# Crystals of space group P-4m2 compared by minimum direct gaps

The table lists the minimum direct gaps of 8 crystals of space group P-4m2, calculated with PBE0@PBE in GPAW 26.7.0. The structures had been relaxed beforehand with a different method, PBEsol. The formula alone fixes the mean atomic mass, so it is not a result of the calculations.

```
crystal	minimum direct gap (eV)	mean atomic mass (u)
MgZnO2	4.479	30.42
GaBP2	1.685	35.62
ZrGeO4	3.284	37.98
CsKMgS2	4.102	52.09
Ga3AsP2	2.717	57.67
ZrHf3O8	7.088	62.89
MgHgS2	2.814	72.25
Bi2SCl2O	3.115	89.49
```

Sorting by minimum direct gap does not sort the crystals by mean atomic mass in any clear way. At 7.088 eV, the minimum direct gap of ZrHf3O8 is the largest. At 1.685 eV, that of GaBP2 is the smallest.